## The band gap and mean nearest-neighbour distance of crystals that contain hydrogen

Here we turn to 14 crystals that contain hydrogen, whose band gap and mean nearest-neighbour distance were calculated with PBE. All calculations were made in CP2K 2026.2, and the table below sets out the results.

```
crystal              band gap (eV)  mean nearest-neighbour distance (Å)
NaHF2 (R-3m)                 6.705                                 1.46
SrHF (half-Heusler)          4.562                                 2.54
BaHF (half-Heusler)          3.827                                 2.73
MgH2 (rutile)                3.109                                 1.91
CaH2 (rutile)                2.624                                 2.22
K2PH4N (Pm)                  2.064                                 1.63
NbBiH2O6 (R-3)               0.726                                 1.58
SrAlSiH (P3m1)               0.724                                 2.13
MgNiH2 (P4/mmm)              0.000                                 1.81
AlTlH4 (P4/mmm)              0.000                                 1.91
Hf2Te2H3F (Fmmm)             0.000                                 2.18
SnH2 (fluorite)              0.000                                 2.36
PbH2 (fluorite)              0.000                                 2.47
SrCaAsH (Pmmm)               0.000                                 2.65
```

If one sorts the table by mean nearest-neighbour distance, the band gap shows no clear pattern along the list. The mean nearest-neighbour distance spans a range from 1.46 Å for NaHF2 up to 2.73 Å for BaHF.